## Surface energy and mean nearest-neighbour distance of films with (110) faces

Values for surface energy and mean nearest-neighbour distance of 11 films with (110) faces come from PET-OMat-S calculations run in UPET 0.3.1.

| crystal | crystal structure | film | surface energy (J/m²) | mean nearest-neighbour distance (Å) |
|---|---|---|---|---|
| MnFe2Co(110) | P4mm | 4.0 Å | 2.5 | 2.43 |
| AlN(110) | zinc blende | 13.9 Å | 2.3 | 1.87 |
| NiCuIrRu(110) | Pmm2 | 8.7 Å | 2.0 | 2.55 |
| Al2CoNi(110) | P4/mmm | 8.2 Å | 1.8 | 2.44 |
| Al2RhIr(110) | P4/mmm | 10.5 Å | 1.8 | 2.55 |
| Y2Sc3N5(110) | I4/mmm | 7.0 Å | 1.0 | 2.24 |
| BaS(110) | rock salt | 13.7 Å | 0.6 | 3.10 |
| InP(110) | zinc blende | 8.4 Å | 0.6 | 2.56 |
| SrTe(110) | rock salt | 4.7 Å | 0.5 | 3.17 |
| SnPb4Se5(110) | I4/mmm | 12.1 Å | 0.1 | 2.86 |
| HfWTe8(110) | P422 | 9.3 Å | 0.1 | 2.82 |

SrTe(110) has the largest mean nearest-neighbour distance (3.17 Å), AlN(110) the smallest (1.87 Å). A larger mean nearest-neighbour distance usually goes with a lower surface energy. An exception: NiCuIrRu(110) has a larger mean nearest-neighbour distance than Y2Sc3N5(110) (2.55 Å, 2.24 Å), and still its surface energy is higher (2.0 J/m², 1.0 J/m²). Another exception is BaS(110) against HfWTe8(110). The mean nearest-neighbour distance of BaS(110) is larger, 3.10 Å against 2.82 Å, but its surface energy of 0.6 J/m² is higher than the 0.1 J/m² of HfWTe8(110). NiCuIrRu(110) and InP(110) have nearly the same mean nearest-neighbour distance (2.55 Å, 2.56 Å) but clearly different surface energy: 2.0 J/m² vs 0.6 J/m².